I ran r2SCAN calculations in VASP 6.6.1 on 12 point defects in crystals that contain aluminium to get their outward shift of the neighbours, maximum shift of a host atom, defect formation energy and maximum gap near the Fermi level. The table gives the results.

```
crystal	crystal structure	defect	mean outward shift of neighbours (Å)	max. shift of a host atom (Å)	defect formation energy (eV)	max. gap near the Fermi level (eV)
AlGaAg2S4	I-4	Ga vacancy, cell of 31 atoms	-0.009	0.267	5.008	1.8
AlGaB4N6	Cm	N vacancy (site 4 of 6), cell of 35 atoms	0.175	0.578	4.871	1.5
Al2GaInN4	I-4	In-on-Ga antisite, cell of 40 atoms	0.157	0.158	1.215	2.5
Al4Sb2AsP	Pm	As-on-P antisite, cell of 32 atoms	0.063	0.066	0.023	0.9
Al3GaSbAs3	R3m	Ga vacancy, cell of 31 atoms	-0.214	0.613	3.461	0.8
AlInAs2	Cm	In vacancy (site 2 of 3), cell of 23 atoms	-0.248	0.312	3.802	1.0
AlGa4In3N8	Pm	Al-on-Ga antisite (site 2 of 4), cell of 32 atoms	-0.052	0.057	-1.778	1.2
Al4SbAsP2	R3m	As-on-Al antisite (next to 4 P), cell of 32 atoms	0.108	0.150	2.746	0.2
Al4Ga4As3P5	Cm	As-on-P antisite (site 1 of 5), cell of 32 atoms	0.055	0.076	0.159	1.6
ScAl5N6	R3	Al vacancy (site 2 of 3), cell of 23 atoms	0.286	0.316	9.235	2.5
Al5InAs5P	Cm	As vacancy (site 5 of 5), cell of 35 atoms	-0.183	0.933	3.814	0.5
MnAl2O4	spinel	Mn vacancy, cell of 27 atoms	0.070	0.164	5.503	2.3
```

Crystals with a larger maximum shift of a host atom mostly have a higher defect formation energy as well, though not without exceptions. The Ga vacancy in Al3GaSbAs3 does not fit this: its maximum shift of a host atom is larger than that of the Mn vacancy in MnAl2O4 (0.613 Å against 0.164 Å), yet its defect formation energy is lower (3.461 eV against 5.503 eV). A similar maximum shift of a host atom does not mean a similar defect formation energy here: the In vacancy in AlInAs2 has 0.312 Å and 3.802 eV, the Al vacancy in ScAl5N6 has 0.316 Å and 9.235 eV. I treat the defects as neutral and give their energies for atoms exchanged with the pure elements.